The table lists volume per atom and band gap for 10 crystals that contain oxygen, calculated with r2SCAN in VASP 6.6.1.

```
crystal            volume per atom (Å³)  band gap (eV)
LiHC2O2 (P-1)                     9.677           3.55
KLaSn2O6 (I-42m)                 13.285           2.42
AlGaCu2O4 (P-3m1)                10.430           1.70
Li2Mn3GaO8 (R-3m)                 9.614           0.00
ScInCdO4 (R3m)                   13.852           1.70
TaNbAg2O6 (R32)                  12.138           1.81
Ag3AsO3 (R3c)                    14.186           2.09
VO (Pm-3m)                        9.877           0.00
Ag4OF (P2/m)                     14.550           0.00
NbVO5 (C2/m)                     12.896           1.34
```

No clear link between the band gap and the volume per atom appears here.